### Calculated band gap and mean nearest-neighbour distance for sheets that contain zinc

The table below lists the band gap and mean nearest-neighbour distance of 13 sheets that contain zinc, calculated with LDA in SIESTA 5.4.2.

```
crystal,form,band gap (eV),mean nearest-neighbour distance (Å)
ZnSnBr6,single layer,1.806,2.59
Zn3FeBr8,single layer,0.000,2.56
ZnSnSe2,"turned 180°, Se over Se",0.501,2.56
Zn3CoBr8,single layer,0.000,2.54
Zn3NiBr8,single layer,0.686,2.52
Ta2ZnS4,2 layers,0.000,2.46
Zn3CdCl8,single layer,4.612,2.46
ZnIn2S4,2 layers,0.000,2.43
Sc2ZnS4,single layer,0.000,2.38
Zn3Si2PbCl18,single layer,1.245,2.32
ZnAl2S4,single layer,0.000,2.27
ZnSn3O4,2 layers,1.135,2.10
ZnSnO2,single layer,2.412,2.04
```

For the 4 entries that contain sulfur, the band gap averages 0.000 eV. For all other entries it averages 1.377 eV. The band gap and the mean nearest-neighbour distance show no clear relation in this table.